Listed here are 11 crystals that contain oxygen together with their band gap and refractive index. The values come from PBEsol calculations run in VASP.

```json
[
  {"crystal": "Ca4PdO6", "structure": "R-3c", "band gap (eV)": 1.847, "long-wavelength refractive index": 2.262},
  {"crystal": "Na4Br2O", "structure": "I4/mmm", "band gap (eV)": 1.993, "long-wavelength refractive index": 1.753},
  {"crystal": "Al3InO4", "structure": "Amm2", "band gap (eV)": 2.147, "long-wavelength refractive index": 2.148},
  {"crystal": "Ba2AuClO2", "structure": "R-3m", "band gap (eV)": 2.253, "long-wavelength refractive index": 1.946},
  {"crystal": "BiOF", "structure": "R-3m", "band gap (eV)": 2.921, "long-wavelength refractive index": 2.181},
  {"crystal": "ZrSnO4", "structure": "I4_1/a", "band gap (eV)": 3.153, "long-wavelength refractive index": 2.303},
  {"crystal": "Hf3TiO8", "structure": "I-42m", "band gap (eV)": 3.369, "long-wavelength refractive index": 2.338},
  {"crystal": "KAsO2", "structure": "Pbcm", "band gap (eV)": 3.675, "long-wavelength refractive index": 1.803},
  {"crystal": "HfO2", "structure": "fluorite", "band gap (eV)": 3.747, "long-wavelength refractive index": 2.306},
  {"crystal": "ZrSiO4", "structure": "Pmc2_1", "band gap (eV)": 4.477, "long-wavelength refractive index": 1.697},
  {"crystal": "LiAlO2", "structure": "I4_1/amd", "band gap (eV)": 5.979, "long-wavelength refractive index": 1.793}
]
```

The band gap does not follow the refractive index in any clear way across this set. Band gaps calculated with PBEsol are usually smaller than measured ones.